**Calculated minimum direct gap, effective hole mass and formation energy of crystals of three elements**

We calculate minimum direct gap, effective hole mass and formation energy for 16 crystals of three elements with r2SCAN, using GPAW 26.7.0, and list them below.

| crystal | structure | minimum direct gap (eV) | hole mass (mₑ) | formation energy (eV/atom) |
|---|---|---|---|---|
| Lu4Ti3O12 | R-3 | 3.12 | 0.97 | −3.57 |
| MgAl2Se4 | spinel | 2.26 | 0.64 | −1.12 |
| Ca3SeO2 | P-3m1 | 2.24 | 0.57 | −2.71 |
| Mg4HgTe5 | I-4 | 2.24 | 0.41 | −0.89 |
| Li2SiN2 | I4/mmm | 2.04 | 1.31 | −0.42 |
| Ga4InP5 | I-4 | 1.97 | 0.22 | −0.48 |
| NaTlCl3 | Fm-3m | 1.66 | 0.59 | −1.23 |
| LiTlCl3 | Fm-3m | 1.65 | 0.59 | −1.08 |
| Zn4Te3Se | P-43m | 1.62 | 0.24 | −0.63 |
| Cd5SeS4 | Cm | 1.34 | 0.35 | −0.80 |
| ScB3N4 | Cm | 1.26 | 1.64 | −1.05 |
| TlGeI3 | R3m | 1.09 | 0.19 | −0.60 |
| MgCuP | P4/nmm | 0.88 | 0.19 | −0.49 |
| AlGa4Sb5 | Imm2 | 0.71 | 0.09 | −0.25 |
| CdPbTe2 | I4/mcm | 0.62 | 1.12 | −0.38 |
| Si3Ge2Sn | Imm2 | 0.31 | 0.13 | 0.08 |

Of all entries, Lu4Ti3O12 has the largest minimum direct gap, 3.12 eV, and Si3Ge2Sn the smallest, 0.31 eV. Crystals with a larger minimum direct gap tend to have a lower formation energy. Not every pair follows the rule. The minimum direct gap of Li2SiN2 is larger than that of ScB3N4, 2.04 eV against 1.26 eV, yet its formation energy, −0.42 eV/atom, is higher than that of ScB3N4, −1.05 eV/atom. The crystals MgAl2Se4 and Ca3SeO2 have nearly the same minimum direct gap, 2.26 eV and 2.24 eV, but clearly different formation energies, −1.12 eV/atom and −2.71 eV/atom.